All values in the table are calculated. They cover the band gap and ionisation energy of 7 films that contain silicon and come from LAK runs in VASP. All structures were relaxed with PBEsol before these calculations.

```
crystal            crystal structure                     film  band gap (eV)  ionisation energy (eV)
SiSn(110)                zinc blende          6.4 Å, H-capped          1.977                   4.914
Si3Sn(11-20)                    P3m1          8.0 Å, H-capped          2.037                   4.977
SiO2(0001)                         –    7 Å, O at the surface          4.241                   8.900
SnSiO4(010)                       Pc                   16.0 Å          3.380                   8.738
Be3Si3SbP5(11-20)                  –  11 Å, Sb at the surface          0.582                   5.124
SiGeO4(001)                   P2_1/c                    4.7 Å          5.325                   8.763
TiSiO4(110)                     Imm2                    4.9 Å          0.736                   6.386
```

The ionisation energy ranges from 4.914 eV for SiSn(110) to 8.900 eV for SiO2(0001). In most cases a crystal with a larger band gap also has a higher ionisation energy. Compare SiSn(110) and Be3Si3SbP5(11-20): 1.977 eV against 0.582 eV for the band gap, but 4.914 eV against 5.124 eV for the ionisation energy, so the ionisation energy of SiSn(110) is lower despite its larger band gap. The 4 crystals that contain oxygen have a mean ionisation energy of 8.197 eV, against 5.005 eV for the rest.